Calculated values of the band gap and effective electron mass are presented for 9 crystals that contain hafnium. The calculations were carried out with Quantum ESPRESSO at the PBEsol level. Values of the mean atomic mass are derived from the formula rather than from the calculations.

```
crystal              mean atomic mass (u)  band gap (eV)  electron mass (mₑ)
Hf3TiNi4Si4 (P-43m)                 77.54          0.717               0.665
HfSnSe4 (I-4)                      102.18          0.875               0.587
Ba2Hf7Se16 (R-3)                   111.51          1.108               0.942
ZrHfPb2O6 (Pmm2)                    78.01          2.156               0.323
ZrHf2SnO8 (Immm)                    57.91          2.613               0.566
Hf3SiO8 (C2/m)                      57.63          2.806               0.685
ZrHfGe2O8 (C222)                    45.25          3.071               0.557
ZrHf2Si3O12 (P1)                    40.25          4.739               0.582
NaLi7HfO6 (P1)                      23.07          4.779               0.597
```

Values of the effective electron mass range from 0.323 mₑ for ZrHfPb2O6 to 0.942 mₑ for Ba2Hf7Se16. Within this set, the band gap shows no evident dependence on the effective electron mass. The mean effective electron mass is 0.507 mₑ for the 4 crystals that contain zirconium and 0.695 mₑ for all others. Comparing HfSnSe4 with ZrHf2Si3O12, the effective electron mass is almost unchanged (0.587 mₑ and 0.582 mₑ), yet the band gap separates them clearly, with 0.875 eV and 4.739 eV.